Results for crystals that contain sodium: formation energy and minimum direct gap

The table lists the formation energy and minimum direct gap of 9 crystals that contain sodium. All values were calculated with r2SCAN in the unnamed plane-wave code.

| crystal | structure | formation energy (eV/atom) | minimum direct gap (eV) |
|---|---|---|---|
| Na3Y2ScO6 | C2/m | -3.0617 | 5.029 |
| Cs3Na2Br5 | I4/mmm | -1.9170 | 4.296 |
| NaLaTa2O7 | I-4m2 | -3.1794 | 3.100 |
| NaNbO3 | cubic perovskite | -2.7090 | 2.883 |
| KNa2SbS4 | I-42m | -1.0029 | 2.499 |
| Na12CuAgAu2O8 | Amm2 | -1.1876 | 1.797 |
| Na6S5O | P31m | -1.0554 | 1.582 |
| CsNaPdI2Br4 | I-4m2 | -1.0867 | 0.859 |
| NaLiSe2 | P3m1 | -0.9773 | 0.724 |

Where the minimum direct gap is larger, the formation energy is mostly lower. An exception appears with KNa2SbS4 and CsNaPdI2Br4. With 2.499 eV, KNa2SbS4 has the larger minimum direct gap, while CsNaPdI2Br4 has 0.859 eV. The formation energy of KNa2SbS4, -1.0029 eV/atom, is higher than the -1.0867 eV/atom of CsNaPdI2Br4.